**Crystals of space group Fd-3m that contain sulfur: calculated density, formation energy and lattice parameter a**

The density, formation energy and lattice parameter a of 11 crystals of space group Fd-3m that contain sulfur were determined by PBEsol calculations in VASP and are presented below. The mean atomic mass is not a computed quantity but follows directly from the chemical formula.

<table>
<tr><th>crystal</th><th>mean atomic mass (u)</th><th>density (g/cm³)</th><th>formation energy (eV/atom)</th><th>a (Å)</th></tr>
<tr><td>Fe3S4</td><td>42</td><td>5.0</td><td>-0.488</td><td>9.259</td></tr>
<tr><td>Ni3S4</td><td>43</td><td>5.0</td><td>-0.475</td><td>9.308</td></tr>
<tr><td>MnS2</td><td>40</td><td>3.9</td><td>-0.587</td><td>9.342</td></tr>
<tr><td>TiS2</td><td>37</td><td>3.4</td><td>-1.335</td><td>9.612</td></tr>
<tr><td>Cu3S4</td><td>46</td><td>4.7</td><td>-0.084</td><td>9.629</td></tr>
<tr><td>HfS2</td><td>81</td><td>6.1</td><td>-1.599</td><td>10.190</td></tr>
<tr><td>ZrS2</td><td>52</td><td>3.8</td><td>-1.574</td><td>10.295</td></tr>
<tr><td>PbSnS2</td><td>98</td><td>6.6</td><td>-0.502</td><td>11.638</td></tr>
<tr><td>RbOs2S6</td><td>73</td><td>5.2</td><td>-0.114</td><td>11.914</td></tr>
<tr><td>Y2Mn2S7</td><td>47</td><td>4.0</td><td>-1.202</td><td>11.922</td></tr>
<tr><td>CsW2S6</td><td>77</td><td>4.7</td><td>-0.455</td><td>12.477</td></tr>
</table>

The largest lattice parameter a in the table, 12.477 Å, belongs to CsW2S6, and the smallest, 9.259 Å, to Fe3S4. Crystals with a higher mean atomic mass tend to have a larger lattice parameter a. One departure from the trend concerns HfS2 and Y2Mn2S7: the mean atomic mass of HfS2 is higher (81 u versus 47 u), yet its lattice parameter a (10.190 Å) is smaller than that of Y2Mn2S7 (11.922 Å). Substitution down a single group, as in TiS2 9.612 Å, ZrS2 10.295 Å, HfS2 10.190 Å, affects the lattice parameter a in a non-monotonic manner.